**Table of lattice parameter a and band gap, crystals of space group Pm-3m that contain oxygen**

The table lists lattice parameter a and band gap for 12 crystals of space group Pm-3m that contain oxygen. All values were calculated with PBEsol in GPAW 26.7.0.

```
crystal,a (Å),band gap (eV)
ZnSn3O4,4.8863,0.0
Ca3GeO,4.6809,0.0
Ca3SiO,4.6674,0.0
Zr3HfO8,5.0520,3.3
CeHf3O8,5.1364,2.1
Ca3SnO,4.7830,0.0
CaCd3O4,4.7046,0.0
SnPb3O,4.9912,0.0
Ca3PbO,4.8062,0.0
Zr3SnO8,5.0640,0.4
Mg4Se3O,5.2405,1.5
Sr3MgO4,4.9860,2.1
```

Mg4Se3O has the largest lattice parameter a in the table, 5.2405 Å. The smallest lattice parameter a belongs to Ca3SiO, with 4.6674 Å. Where the lattice parameter a is larger, the band gap is mostly larger too.

Compare Mg4Se3O and Zr3HfO8. For Mg4Se3O, the lattice parameter a is 5.2405 Å, for Zr3HfO8 it is 5.0520 Å. So the lattice parameter a of Mg4Se3O is larger. But the band gap of Mg4Se3O, 1.5 eV, is smaller than that of Zr3HfO8, 3.3 eV. Zr3SnO8 and Sr3MgO4 form a further exception. Zr3SnO8 has the larger lattice parameter a (5.0640 Å, with 4.9860 Å for Sr3MgO4). Its band gap is nevertheless smaller (0.4 eV, with 2.1 eV for Sr3MgO4).

PBEsol usually gives band gaps below the measured values.